Table of pair interaction energy and gap between filled and empty levels for point defects in crystals that contain sulfur

The pair interaction energy and gap between filled and empty levels given here for 6 point defects in crystals that contain sulfur are results of r2SCAN+D3(BJ) calculations run in the unnamed plane-wave code.

| crystal | crystal structure | defect | pair interaction energy, negative for attraction (eV) | gap between filled and empty levels (eV) |
|---|---|---|---|---|
| Ga3Se2S | P3m1 | close pair of Te dopants, cell of 36 atoms | 0.09 | 1.26 |
| Li3NbS4 | P-43m | close pair of Cu dopants, cell of 32 atoms | 0.00 | 2.26 |
| HfS2 | CdI2 type | middle pair of Se dopants, cell of 27 atoms | -0.01 | 1.33 |
| Hf4SeS7 | P3m1 | middle pair of As dopants, cell of 36 atoms | -0.11 | 0.00 |
| BiS2 | C2/m | far pair of I dopants, cell of 36 atoms | -0.48 | 1.10 |
| Al3Ga5Se4S4 | P3m1 | close pair of P dopants, cell of 48 atoms | -1.03 | 0.93 |

A larger gap between filled and empty levels mostly goes with a higher pair interaction energy in this table. Li3NbS4 (close pair of Cu dopants) has a larger gap between filled and empty levels than Ga3Se2S (close pair of Te dopants), 2.26 eV against 1.26 eV. Its pair interaction energy is nevertheless lower, 0.00 eV against 0.09 eV. The gap between filled and empty levels ranges from 0.00 eV for Hf4SeS7 (middle pair of As dopants) to 2.26 eV for Li3NbS4 (close pair of Cu dopants). The 3 crystals that contain selenium have a mean gap between filled and empty levels of 0.73 eV. The others have a mean gap between filled and empty levels of 1.56 eV.